### Computed surface energy, band gap, ionisation energy and mean nearest-neighbour distance of films that contain strontium

Using Quantum ESPRESSO and PBE, we determined the surface energy, band gap, ionisation energy and mean nearest-neighbour distance of 7 films that contain strontium. The table summarizes these results.

```
crystal,crystal structure,film,surface energy (J/m²),band gap (eV),ionisation energy (eV),mean nearest-neighbour distance (Å)
Sr2NF(11-20),R-3m,7.6 Å,0.83,0.557,2.4,2.438
SrHfCO(11-20),R3m,3.4 Å,1.03,0.584,2.8,2.158
SrCdGeTe4(100),P-42m,12.6 Å,0.13,0.596,5.4,2.784
SrAgSeF(100),P4/nmm,4.2 Å,0.47,1.060,4.4,2.527
SrCO3(001),Pnma,8.5 Å,0.55,3.494,4.5,1.542
SrMoO4(001),I4_1/a,12.2 Å,0.38,3.628,7.2,1.916
SrF2(111),fluorite,16.9 Å,0.34,6.383,7.7,2.518
```

A higher ionisation energy was, as a rule, accompanied by a larger band gap. The comparison of SrCdGeTe4(100) with SrAgSeF(100) ran counter to this: an ionisation energy of 5.4 eV against 4.4 eV came with a band gap of 0.596 eV against 1.060 eV, so the band gap of SrCdGeTe4(100) was smaller. The extremes of the band gap were 6.383 eV for SrF2(111) and 0.557 eV for Sr2NF(11-20).